**Longitudinal speed of sound, shear modulus and lattice parameter a for crystals with the zinc-blende structure**

Included here are 17 crystals with the zinc-blende structure, each with its longitudinal speed of sound, shear modulus and lattice parameter a. The calculations were carried out in the unnamed code at the PBEsol level.

| crystal | longitudinal speed of sound (km/s) | shear modulus (GPa) | a (Å) |
|---|---|---|---|
| SnC | 6.08 | 87 | 5.0340 |
| NbC | 7.00 | 68 | 4.8003 |
| CuTe | 3.41 | 7 | 5.7867 |
| CuSe | 3.99 | 11 | 5.3994 |
| TaC | 5.46 | 84 | 4.7904 |
| AlAs | 5.81 | 40 | 5.6747 |
| CuS | 5.06 | 16 | 5.1236 |
| InP | 4.80 | 32 | 5.8782 |
| InSb | 3.53 | 21 | 6.5195 |
| InBi | 2.79 | 14 | 6.7214 |
| GaAs | 4.89 | 43 | 5.6590 |
| TiC | 7.53 | 34 | 4.6851 |
| SiSn | 4.98 | 38 | 5.9973 |
| ScN | 7.77 | 44 | 4.8412 |
| HgTe | 2.78 | 14 | 6.5101 |
| GeC | 8.09 | 151 | 4.5651 |
| GaP | 6.12 | 53 | 5.4387 |

Sorting the table by shear modulus shows that the longitudinal speed of sound is mostly higher where the shear modulus is higher, though not in every case. The trend does not hold for TaC and TiC. Although TaC has the higher shear modulus of the two (84 GPa versus 34 GPa), its longitudinal speed of sound of 5.46 km/s is lower than that of TiC (7.53 km/s). At 151 GPa, the shear modulus of GeC is the highest in the table, whereas that of CuTe, at 7 GPa, is the lowest.